For 7 crystals of three elements, the net spin moment per atom and volume per atom were obtained from PBE+U calculations in VASP and are collected in the following table. No calculation is involved in the mean atomic mass, which is fixed by the formula of each compound.

```
crystal,net moment per atom (μB),volume per atom (Å³),mean atomic mass (u)
Eu3Hf2S7 (Cccm),1.8,25.2,86.44
TlNiO2 (P6_3/mmc),0.3,14.0,73.77
Sr2NiF6 (Cmce),0.2,15.4,38.66
SrV2F8 (C2/m),0.4,11.6,31.04
Eu2CuHg8 (P4/mmm),1.3,26.7,179.29
Gd4MgRu (F-43m),5.0,28.1,125.73
V5Ag7O12 (C2),0.3,12.3,50.07
```

Among the crystals considered, Gd4MgRu has the largest net spin moment per atom, at 5.0 μB, while the smallest net spin moment per atom, 0.2 μB, is obtained for Sr2NiF6. Crystals with a larger net spin moment per atom tend to have a higher mean atomic mass as well. Contrary to this tendency, SrV2F8 has a larger net spin moment per atom than TlNiO2 (0.4 μB against 0.3 μB), while its mean atomic mass is lower (31.04 u against 73.77 u).